### Crystals of space group Cm that contain tin: calculated volume per atom and band gap

The volume per atom and band gap of 11 crystals of space group Cm that contain tin were obtained from AM05 calculations performed with SIESTA and are collected in the table.

```
crystal	volume per atom (Å³)	band gap (eV)
Si5Sn7	28.45	0.000
Si8GeSn6C	24.00	0.000
Si5Sn3	25.34	0.166
MgSnS3	22.33	0.696
Ge4SnC	21.20	0.000
Mg2SiSnO6	11.92	2.004
Si5Ge2Sn	22.62	0.318
Si7Sn9	28.24	0.000
SiGe3Sn2N8	11.01	0.857
SiGe8SnC2	19.89	0.000
HfGeSn2O8	13.41	1.590
```

The volume per atom and the band gap are found to change in opposite directions in most cases. A departure from this tendency is seen for Si5Sn3 and Ge4SnC. Although the volume per atom of Si5Sn3 (25.34 Å³) is larger than that of Ge4SnC (21.20 Å³), its band gap is larger, at 0.166 eV against 0.000 eV. For the 3 entries that contain carbon, the band gap averages 0.000 eV. The remaining entries average 0.704 eV.

The band gaps from AM05 are in most cases smaller than those found by measurement.